## Calculated band gap, density and volume per atom of crystals of space group P-4m2

The table lists the band gap, density and volume per atom of 10 crystals of space group P-4m2. All values were calculated with r2SCAN in the unnamed plane-wave code.

```json
[
  {"crystal": "VAl2Mo5", "band gap (eV)": 0.00, "density (g/cm³)": 8.159, "volume per atom (Å³)": 14.87},
  {"crystal": "Nb5VNi2", "band gap (eV)": 0.00, "density (g/cm³)": 8.376, "volume per atom (Å³)": 15.68},
  {"crystal": "NbV5Ni2", "band gap (eV)": 0.00, "density (g/cm³)": 7.356, "volume per atom (Å³)": 13.12},
  {"crystal": "WSiC2", "band gap (eV)": 0.00, "density (g/cm³)": 8.309, "volume per atom (Å³)": 11.79},
  {"crystal": "ZnGaN2", "band gap (eV)": 0.00, "density (g/cm³)": 5.862, "volume per atom (Å³)": 11.55},
  {"crystal": "Ga2SbAs", "band gap (eV)": 0.26, "density (g/cm³)": 5.425, "volume per atom (Å³)": 25.72},
  {"crystal": "Zr2NiPtGe2", "band gap (eV)": 0.59, "density (g/cm³)": 8.840, "volume per atom (Å³)": 18.21},
  {"crystal": "Al3AuAs2Se2", "band gap (eV)": 1.04, "density (g/cm³)": 5.149, "volume per atom (Å³)": 23.61},
  {"crystal": "ScInN2", "band gap (eV)": 1.62, "density (g/cm³)": 5.200, "volume per atom (Å³)": 14.99},
  {"crystal": "ZnBeSe2", "band gap (eV)": 3.02, "density (g/cm³)": 4.855, "volume per atom (Å³)": 19.87}
]
```

In most cases, a larger band gap goes with a lower density. Zr2NiPtGe2 and NbV5Ni2 go against this tendency. The band gap of Zr2NiPtGe2 is larger, 0.59 eV against 0.00 eV. Yet its density is higher, 8.840 g/cm³ against 7.356 g/cm³.

The density of Zr2NiPtGe2 is 8.840 g/cm³, the highest in the table. The density of ZnBeSe2 is 4.855 g/cm³, the lowest. The 3 crystals that contain nickel have a mean density of 8.191 g/cm³. For the others, the mean is 6.137 g/cm³.